## Computed values of band gaps for crystals of space group C2

This table presents the band gaps of 11 crystals of space group C2. The values were computed with LDA using Quantum ESPRESSO. The atomic positions and cell shapes had been optimized beforehand with r2SCAN. The column for mean atomic mass follows from the formula of each crystal and does not depend on the calculations.

<table>
<tr><th>crystal</th><th>mean atomic mass (u)</th><th>band gap (eV)</th></tr>
<tr><td>CaMgHN</td><td>19.8</td><td>2.226</td></tr>
<tr><td>TiNbSi2Ge2</td><td>57.0</td><td>0.000</td></tr>
<tr><td>ZnAlInTe2S2</td><td>75.2</td><td>0.817</td></tr>
<tr><td>GeC3O8</td><td>19.7</td><td>4.284</td></tr>
<tr><td>Hg2Ge2Sb3P</td><td>117.8</td><td>0.000</td></tr>
<tr><td>ZrTiNb4N6</td><td>49.6</td><td>0.000</td></tr>
<tr><td>TaNb7C4N4</td><td>58.5</td><td>0.000</td></tr>
<tr><td>Si2GeO6</td><td>25.0</td><td>4.702</td></tr>
<tr><td>Ga2In3Sb5</td><td>109.3</td><td>0.000</td></tr>
<tr><td>SnC3O8</td><td>23.6</td><td>2.893</td></tr>
<tr><td>MgZn2CdSi2O8</td><td>32.3</td><td>2.538</td></tr>
</table>

Those 4 crystals in the table that contain oxygen average 3.604 eV in band gap, while the others average 0.435 eV. A larger band gap is usually accompanied by a lower mean atomic mass in this table.

Not every crystal fits. ZnAlInTe2S2 has a larger band gap than ZrTiNb4N6 (0.817 eV against 0.000 eV), but a higher mean atomic mass (75.2 u against 49.6 u). The same irregularity appears in the comparison of Si2GeO6 with CaMgHN, where Si2GeO6 combines the larger band gap (4.702 eV, against 2.226 eV) with a mean atomic mass that is higher (25.0 u, against 19.8 u).

Whether each of these crystals can actually be made is not settled by such calculations, and some are known only on paper.